# Crystals that contain boron: density and longitudinal speed of sound

Here are density and longitudinal speed of sound of 11 crystals that contain boron. Every number comes from a PBEsol calculation in GPAW.

| crystal | density (g/cm³) | longitudinal speed of sound (km/s) |
|---|---|---|
| CaB6 (Pm-3m) | 2.475 | 10.36 |
| BP (zinc blende) | 3.000 | 11.36 |
| SrB6 (Pm-3m) | 3.486 | 9.32 |
| BaB6 (Pm-3m) | 4.378 | 8.68 |
| B4SbAsP2 (Pmm2) | 4.658 | 8.19 |
| InBAsP (R3m) | 5.019 | 5.34 |
| BBiO4 (I-4) | 5.748 | 2.80 |
| GePbB2O6 (R-3) | 5.982 | 5.93 |
| NbB2 (P6/mmm) | 6.994 | 9.23 |
| HfTiB2 (P4/mmm) | 8.121 | 6.05 |
| HfRh3B (Pm-3m) | 12.117 | 5.68 |

In most cases, the crystal with the higher longitudinal speed of sound has the lower density. The tendency breaks for NbB2 and InBAsP. Although the longitudinal speed of sound of NbB2 (9.23 km/s) is higher than that of InBAsP (5.34 km/s), the density of NbB2 (6.994 g/cm³) is higher than that of InBAsP (5.019 g/cm³).